The following table contains calculated values of maximum atomic spin moment, Fermi velocity and density of states near the Fermi level for 14 crystals of two elements. The calculations were carried out in GPAW with PBEsol. The structures were not relaxed in these calculations. They had already been relaxed with PBE.

| crystal | structure | max. spin moment of an atom (μB) | mean Fermi velocity (×10⁵ m/s) | DOS within 0.2 eV of the Fermi level (states/eV per atom) |
|---|---|---|---|---|
| FePd | R-3m | 2.89 | 3.686 | 0.9 |
| Fe3Pb | Fm-3m | 2.63 | 3.031 | 1.0 |
| FeNi | C2/m | 2.60 | 3.021 | 0.9 |
| Fe3Sn | Fm-3m | 2.59 | 3.323 | 0.9 |
| MnGa | P4/mmm | 2.49 | 5.059 | 0.5 |
| GaFe3 | Fm-3m | 2.40 | 2.567 | 0.9 |
| MnAl | P4/mmm | 2.28 | 4.640 | 0.5 |
| CoPt | R-3m | 1.91 | 3.843 | 1.1 |
| CoAg | Cmmm | 1.84 | 3.161 | 1.2 |
| Co2Pd | CdI2 type | 1.83 | 3.671 | 0.9 |
| Co3Ag | Cu3Au type | 1.78 | 2.892 | 1.2 |
| CoCu | NiAs type | 1.61 | 3.167 | 1.0 |
| Ni3Pt | Cu3Au type | 0.76 | 2.531 | 1.6 |
| Ni3Pd | Fm-3m | 0.71 | 2.168 | 1.7 |

The maximum atomic spin moment ranges from 0.71 μB for Ni3Pd to 2.89 μB for FePd. It can be seen that density of states near the Fermi level and maximum atomic spin moment mostly run in opposite directions: the crystals with a higher density of states near the Fermi level usually have a smaller maximum atomic spin moment.

The trend does not hold everywhere. Compared with MnAl, Fe3Pb has a higher density of states near the Fermi level (1.0 states/eV per atom against 0.5 states/eV per atom), but its maximum atomic spin moment is larger (2.63 μB against 2.28 μB). A second case of this kind is given by FePd and MnGa. The density of states near the Fermi level is 0.9 states/eV per atom for FePd and 0.5 states/eV per atom for MnGa, so it is higher for FePd. The maximum atomic spin moment, however, is 2.89 μB for FePd and 2.49 μB for MnGa, which means that it is larger for FePd.